# Calculated mean nearest-neighbour distance and band gap of films with (11-20) faces

Below are 13 films with (11-20) faces with their mean nearest-neighbour distance and band gap, all computed with r2SCAN using VASP.

```
crystal          crystal structure    film  mean nearest-neighbour distance (Å)  band gap (eV)
Ba2PCl(11-20)                 R-3m   6.9 Å                                3.105           0.85
TaNbC2(11-20)                 R-3m   7.9 Å                                2.143           0.00
CsLuS2(11-20)                 R-3m   6.0 Å                                2.830           2.19
AuPt(11-20)                WC type   8.3 Å                                2.672           0.00
Y2C(11-20)                    R-3m  10.7 Å                                2.342           0.00
AlCu(11-20)                WC type   5.5 Å                                2.469           0.00
Ag(11-20)                     R-3m   7.2 Å                                2.813           0.00
InBP2(11-20)                   R3m   7.3 Å                                2.087           0.80
TaMoC2(11-20)                P-6m2   7.4 Å                                2.110           0.00
Al2InAs3(11-20)               P3m1   6.2 Å                                2.468           0.75
Zn2HgTe3(11-20)               P3m1   4.4 Å                                2.607           2.13
NaCNO(11-20)                   R3m   8.6 Å                                1.487           5.11
Cu2AgSn(11-20)               P-6m2   8.1 Å                                2.529           0.00
```

No crystal in the table exceeds Ba2PCl(11-20) in mean nearest-neighbour distance (3.105 Å), and none falls below NaCNO(11-20) (1.487 Å). Here the mean nearest-neighbour distance gives no clear indication of the band gap. With almost equal mean nearest-neighbour distances, 2.830 Å for CsLuS2(11-20) and 2.813 Å for Ag(11-20), the two crystals still differ clearly in band gap: 2.19 eV against 0.00 eV.